Calculations with MACE-MPA-0 in MACE 0.3.16 gave the distance to the site's neighbours, change in volume per atom and substitution energy of 10 selenium-doped crystals, which are listed here.

```
crystal,crystal structure,defect,mean distance to neighbours (Å),change in volume (%),substitution energy (eV)
NbSnS2,P6_3/mmc,"Se-doped, cell of 32 atoms",2.60,1.0,0.47
CuCl,zinc blende,"Se-doped, cell of 32 atoms",2.32,0.7,0.52
BeTe,zinc blende,"Se-doped, cell of 32 atoms",2.35,-1.7,-0.55
TaNbN2,Pmm2,"Se-doped, cell of 24 atoms",2.43,5.2,4.50
Sc2ZrAs2S2,Pmmm,"Se-doped, cell of 28 atoms",2.74,0.7,0.19
NiS2,Pa-3,"Se-doped, cell of 24 atoms",2.38,1.1,0.14
YNiBi,half-Heusler,"Se-doped, cell of 24 atoms",2.86,-1.1,-0.03
BaRuO3,R-3m,"Se-doped, cell of 30 atoms",2.38,5.6,3.42
TaWCN,Pmm2,"Se-doped, cell of 32 atoms",2.41,3.8,2.64
BaSrCl2F2,Imma,"Se-doped, cell of 24 atoms",3.29,1.3,2.66
```

The highest substitution energy in the table belongs to Se-doped TaNbN2, at 4.50 eV. The lowest substitution energy belongs to Se-doped BeTe, at −0.55 eV. Crystals with a higher substitution energy tend to have a larger change in volume per atom. The tendency does not hold for Se-doped CuCl and Se-doped NiS2. The substitution energy of Se-doped CuCl is higher, 0.52 eV against 0.14 eV, but its change in volume per atom, 0.7 %, is smaller than that of Se-doped NiS2, 1.1 %. For the 3 crystals that contain sulfur, the mean substitution energy is 0.27 eV. For the remaining crystals it is 1.88 eV.

All defects are neutral, and their energies refer to atoms exchanged with the pure elements.